**Crystals of space group Fm-3m that contain chlorine compared by band gap and lattice parameter a**

For 8 crystals of space group Fm-3m that contain chlorine, the following table gives the band gap and lattice parameter a as calculated with PBEsol in GPAW.

| crystal | band gap (eV) | a (Å) |
|---|---|---|
| Cs2RuCl6 | 0.00 | 10.0891 |
| Rb2PbCl6 | 1.18 | 10.1742 |
| Rb2TeCl6 | 2.43 | 10.1636 |
| K2NaAsCl6 | 3.02 | 10.2486 |
| Cs2HfCl6 | 4.08 | 10.3026 |
| Rb2ScTlCl6 | 3.13 | 10.8647 |
| Na6Se2ClO8F | 3.89 | 10.3812 |
| K2InAgCl6 | 0.75 | 10.2543 |

- No crystal here goes above the band gap of Cs2HfCl6, which is 4.08 eV, or below that of Cs2RuCl6, which is 0.00 eV.
- If you sort the crystals by lattice parameter a, the band gap generally climbs along with it, if not at every single step.
- Not all crystals follow this pattern. The lattice parameter a is larger for Rb2ScTlCl6 (10.8647 Å) than for Cs2HfCl6 (10.3026 Å), whereas the band gap of Rb2ScTlCl6 (3.13 eV) is smaller than that of Cs2HfCl6 (4.08 eV).
- K2NaAsCl6 and K2InAgCl6 have nearly the same lattice parameter a (10.2486 Å and 10.2543 Å), but their band gap differs clearly (3.02 eV against 0.75 eV).